## Crystals that contain zinc, calculated elastic constant C11 and shear modulus

Listed here are 16 crystals that contain zinc with their elastic constant C11 and shear modulus. I obtained every value from SevenNet-l3i5 calculations run in SevenNet 0.13.0. I cannot tell from these calculations whether every crystal listed can be made, and some are known only on paper.

```
crystal,structure,C11 (GPa),shear modulus (GPa)
MgZn2HgTe4,I-42m,50,16
MgZnCd2S4,P3m1,79,18
Zn2CuO3,I4/mmm,259,50
MnZn2Cu,P4/mmm,162,32
LaZnSbO,P4/nmm,101,17
Ca2ZnCdS4,P4/mmm,114,32
Zn3Si2GeP6,P31m,88,25
MgZnIn4O8,F-43m,194,56
Ca6Ti2ZnCoO12,R32,170,46
ZnCuSi2O6,R3,338,33
MgZn4Te2Se3,R3m,77,19
Zr4Ti4ZnAg3,I4mm,138,26
ZnCu2SiO4,P-3m1,190,35
ZnCdCu2O4,P4/mmm,199,48
ZnSe,rock salt,106,32
Mg5Zn2O7,I4/mmm,280,88
```

Of all entries, Mg5Zn2O7 shows the highest shear modulus (88 GPa) and MgZn2HgTe4 the lowest (16 GPa). Crystals with a higher shear modulus mostly have a higher elastic constant C11 as well. MgZnIn4O8 goes against this. Its shear modulus is higher than that of ZnCuSi2O6 (56 GPa against 33 GPa), yet its elastic constant C11 is lower (194 GPa against 338 GPa). There is a further exception in my results. For MgZn4Te2Se3 I obtain a shear modulus of 19 GPa and an elastic constant C11 of 77 GPa, whereas for LaZnSbO the values are 17 GPa and 101 GPa. So MgZn4Te2Se3 has the higher shear modulus, yet its elastic constant C11 is lower than that of LaZnSbO. Among the 8 entries that contain oxygen, the shear modulus averages 47 GPa. The remaining crystals average 25 GPa.